# Electron affinity and minimum direct gap of films that contain indium

Below are electron affinity and minimum direct gap of 8 films that contain indium. All values were calculated with PBEsol in SIESTA 5.4.2. Before these calculations, each structure was relaxed with r2SCAN.

```
crystal,crystal structure,film,electron affinity (eV),minimum direct gap (eV)
GaInAsN(11-20),P3m1,3.7 Å,3.37,1.997
AlGa3InP5(11-20),R3m,7.8 Å,4.02,1.580
AlGaIn2P4(010),Cm,10.0 Å,4.23,1.395
ScInN2(11-20),P3m1,8.9 Å,3.10,1.332
In3AsP2(11-20),P3m1,6.3 Å,4.45,0.844
InN(10-10),wurtzite,6.1 Å,4.38,0.786
In3AsPN(11-20),P3m1,7.9 Å,4.36,0.728
AlGaIn4N6(010),Cm,5.1 Å,4.41,0.255
```

GaInAsN(11-20) has the largest minimum direct gap in the table, 1.997 eV, and AlGaIn4N6(010) the smallest, 0.255 eV. The minimum direct gap and the electron affinity tend to move in opposite directions: a larger minimum direct gap mostly comes with a smaller electron affinity. AlGa3InP5(11-20) does not fit this trend. Its minimum direct gap is larger than that of ScInN2(11-20) (1.580 eV against 1.332 eV), yet its electron affinity is larger (4.02 eV against 3.10 eV). In3AsP2(11-20) and In3AsPN(11-20) likewise go against the tendency. The minimum direct gap of In3AsP2(11-20) is larger (0.844 eV against 0.728 eV), and still its electron affinity is larger (4.45 eV against 4.36 eV).